### Computed effective hole mass and mean nearest-neighbour distance of sheets that contain sulfur

This table records the calculated effective hole mass and mean nearest-neighbour distance for 14 sheets that contain sulfur. All calculations were done with rVV10 in the unnamed code.

| crystal | form | hole mass (mₑ) | mean nearest-neighbour distance (Å) |
|---|---|---|---|
| Ge2SeS | 4 layers | 0.587 | 2.515 |
| Mo2SeS3 | 2 layers | 1.182 | 2.454 |
| In2SiS3 | single layer | 1.698 | 2.397 |
| ZrHf2Se4S2 | single layer | 0.207 | 2.629 |
| InSbS | 4 layers | 3.513 | 2.677 |
| GaInS2 | 4 layers | 2.445 | 2.474 |
| MoTeS | 2 layers | 2.344 | 2.536 |
| Pt2Sn3S10 | single layer | 0.608 | 2.508 |
| SnS2 | 3 layers | 1.722 | 2.622 |
| GeS | single layer | 0.384 | 2.445 |
| GeSnSeS | 4 layers | 0.457 | 2.586 |
| MoS2 | 2 layers | 1.026 | 2.435 |
| Sn4Se7S | single layer | 0.370 | 2.731 |
| InS | 2 layers | 2.730 | 2.567 |

The effective hole mass did not follow the mean nearest-neighbour distance in any clear way across these crystals.